Computed band gap and effective electron mass across crystals that contain chlorine

This table covers 9 crystals that contain chlorine. Their band gap and effective electron mass come from WC calculations run in GPAW 26.7.0. The geometries used here were relaxed with PBEsol in an earlier step. The mean atomic mass column is derived from each formula rather than computed.

| crystal | structure | band gap (eV) | mean atomic mass (u) | electron mass (mₑ) |
|---|---|---|---|---|
| LiCuBrCl | P3m1 | 0.995 | 46.46 | 0.289 |
| NaLiMn2Cl6 | R3 | 2.113 | 35.25 | 2.833 |
| CaSnPbCl6 | P312 | 2.872 | 64.30 | 0.794 |
| LiMnCl3 | R-3 | 2.049 | 33.65 | 2.487 |
| CdSnPbCl6 | P312 | 1.691 | 72.34 | 0.366 |
| Cs2PtCl6 | Fm-3m | 1.978 | 74.84 | 0.859 |
| ZnSnPbCl6 | P312 | 1.508 | 67.11 | 0.330 |
| K2BrCl | C2/m | 4.613 | 48.39 | 0.405 |
| Ag6HgCl8 | Fm-3m | 0.753 | 75.43 | 0.284 |

Where the effective electron mass is larger, the band gap is usually larger too. LiMnCl3 and K2BrCl run against this tendency: LiMnCl3 has the larger effective electron mass (2.487 mₑ against 0.405 mₑ), yet its band gap is smaller, 2.049 eV against 4.613 eV. Of all entries, NaLiMn2Cl6 reaches the largest effective electron mass (2.833 mₑ) and Ag6HgCl8 the smallest (0.284 mₑ).